**Mean nearest-neighbour distance, density of states near the Fermi level and density calculated for crystals that contain nickel**

Quantum ESPRESSO calculations at the PBE level were carried out for 17 crystals that contain nickel, and the resulting mean nearest-neighbour distance, density of states near the Fermi level and density are tabulated below. The column of mean atomic masses is taken from the formulas and does not stem from the calculations.

```
crystal      structure  mean nearest-neighbour distance (Å)  DOS within 0.2 eV of the Fermi level (states/eV per atom)  density (g/cm³)  mean atomic mass (u)
Ni3RuSi3Ge          Pm                                2.343                                                      0.260            6.947                    54
CoNi2PtSi4          Pm                                2.313                                                      0.287            7.788                    60
Ni2PtSi4Ge        P2/m                                2.356                                                      0.358            6.984                    62
CoNiSiGe        Pmn2_1                                2.306                                                      0.365            7.151                    55
Al2Ni             Cmcm                                2.545                                                      0.454            4.622                    38
LiNiSn2          P-3m1                                2.643                                                      0.456            6.237                    76
In2Ni3Bi2         C2/m                                2.708                                                      0.523            9.812                   118
Ti2Ni2Si3Ge         Pm                                2.417                                                      0.626            5.445                    46
Ni2B            I4/mcm                                2.131                                                      0.627            8.084                    43
Ni3Au2Sn2         C2/m                                2.595                                                      0.675           10.958                   115
NbNi3             Pmmn                                2.534                                                      0.675            9.023                    67
ZnFeNiSn          P4mm                                2.596                                                      0.758            8.518                    75
Ni3PbC           Pm-3m                                2.140                                                      0.763           10.624                    79
TiAl2CoNi2        P3m1                                2.509                                                      0.803            6.190                    46
Al2CoNi2          Imm2                                2.417                                                      0.956            6.353                    46
Mn3NiN           Pm-3m                                2.001                                                      1.269            7.819                    48
Ni4N             Pm-3m                                2.018                                                      1.554            7.974                    50
```

The highest density in the table is found for Ni3Au2Sn2 (10.958 g/cm³), the lowest for Al2Ni (4.622 g/cm³). The mean atomic mass is mostly higher where the density is higher. This tendency is not followed by Ni2B and LiNiSn2. Although Ni2B has the higher density (8.084 g/cm³ against 6.237 g/cm³), its mean atomic mass is lower (43 u against 76 u). The lower density of LiNiSn2 compared with Ni2B, despite the heavier atoms of LiNiSn2, results from its larger volume per atom, 20.171 Å³ against 8.777 Å³. Density being the mean atomic mass over the volume per atom, this difference in volume accounts for the result.